We consider 10 crystals that contain niobium. Their minimum direct gaps were computed in FLEUR at the WC level and are listed below. Each structure had first been relaxed with a different method, PBE. One column differs in kind. The mean atomic mass follows from the formula and is not a calculated result.

```
crystal	structure	mean atomic mass (u)	minimum direct gap (eV)
LiNbO3	R-3	29.6	3.931
LiNbO3	R3c	29.6	3.549
BaCaYNbO6	F-43m	45.5	2.947
NbAlO4	P-4m2	30.6	2.182
YNbO4	P-4m2	41.0	2.059
KNaTaNbO6	Pmmm	43.2	1.834
Rb2TaNbO6	Fm-3m	54.1	1.669
NbBiO4	Cmmm	61.0	1.454
TaNb3N4	Pmm2	64.5	0.629
NbAlFe2	Heusler	57.9	0.259
```

Of all entries, LiNbO3 (R-3) has the largest minimum direct gap (3.931 eV). At the other end stands NbAlFe2, with 0.259 eV. An inverse trend is visible. Crystals with a higher mean atomic mass mostly show a smaller minimum direct gap. Compare BaCaYNbO6 and YNbO4. The mean atomic mass of BaCaYNbO6 is higher, at 45.5 u against 41.0 u. Yet its minimum direct gap is larger: 2.947 eV against 2.059 eV.